Listed below are the distance to the site's neighbours, change in volume per atom and substitution energy of 11 cadmium-doped crystals. All values are calculated, with LDA as the method and VASP as the program.

<table>
<tr><th>crystal</th><th>crystal structure</th><th>defect</th><th>mean distance to neighbours (Å)</th><th>change in volume (%)</th><th>substitution energy (eV)</th></tr>
<tr><td>LiAlO2</td><td>R-3m</td><td>Cd-doped, cell of 64 atoms</td><td>2.2700</td><td>5.04</td><td>7.372</td></tr>
<tr><td>GaIn3N4</td><td>Pm</td><td>Cd-doped, cell of 32 atoms</td><td>2.2264</td><td>1.98</td><td>3.072</td></tr>
<tr><td>Al2GaP3</td><td>P3m1</td><td>Cd-doped, cell of 24 atoms</td><td>2.4836</td><td>1.52</td><td>1.555</td></tr>
<tr><td>AlRh3</td><td>P6_3/mmc</td><td>Cd-doped, cell of 24 atoms</td><td>2.7116</td><td>1.50</td><td>2.388</td></tr>
<tr><td>GaIn2AsP2</td><td>P3m1</td><td>Cd-doped, cell of 24 atoms</td><td>2.5565</td><td>1.50</td><td>1.107</td></tr>
<tr><td>TiAlRu2</td><td>Heusler</td><td>Cd-doped, cell of 32 atoms</td><td>2.6703</td><td>1.23</td><td>2.914</td></tr>
<tr><td>TiTaAl6</td><td>Cmmm</td><td>Cd-doped, +1.5% biaxial strain in the (001) plane, cell of 32 atoms</td><td>2.8528</td><td>0.68</td><td>1.128</td></tr>
<tr><td>ScIn3O6</td><td>R3</td><td>Cd-doped, cell of 40 atoms</td><td>2.2491</td><td>0.43</td><td>3.181</td></tr>
<tr><td>In2S3</td><td>R-3c</td><td>Cd-doped, cell of 30 atoms</td><td>2.6353</td><td>0.11</td><td>1.407</td></tr>
<tr><td>Al2In2Sb3As</td><td>R3m</td><td>Cd-doped, cell of 32 atoms</td><td>2.7030</td><td>-0.54</td><td>0.352</td></tr>
<tr><td>Ag3Bi</td><td>Cu3Au type</td><td>Cd-doped, cell of 32 atoms</td><td>2.9063</td><td>-1.51</td><td>-0.618</td></tr>
</table>

Crystals with a higher substitution energy tend to have a smaller distance to the site's neighbours, although the relation is not strict. This does not hold for Cd-doped AlRh3 and Cd-doped GaIn2AsP2. The substitution energy is 2.388 eV for Cd-doped AlRh3 and 1.107 eV for Cd-doped GaIn2AsP2, while the distance to the site's neighbours is 2.7116 Å and 2.5565 Å, so the distance to the site's neighbours of Cd-doped AlRh3 is larger. A further exception is found for Cd-doped LiAlO2 and Cd-doped GaIn3N4. The substitution energy of Cd-doped LiAlO2 is higher (7.372 eV against 3.072 eV), yet its distance to the site's neighbours is larger than that of Cd-doped GaIn3N4 (2.2700 Å against 2.2264 Å). At the upper end of the range, Cd-doped Ag3Bi reaches a distance to the site's neighbours of 2.9063 Å. At the lower end stands Cd-doped GaIn3N4, with 2.2264 Å. The defect energies are stated for neutral defects, with atoms exchanged with the pure elements.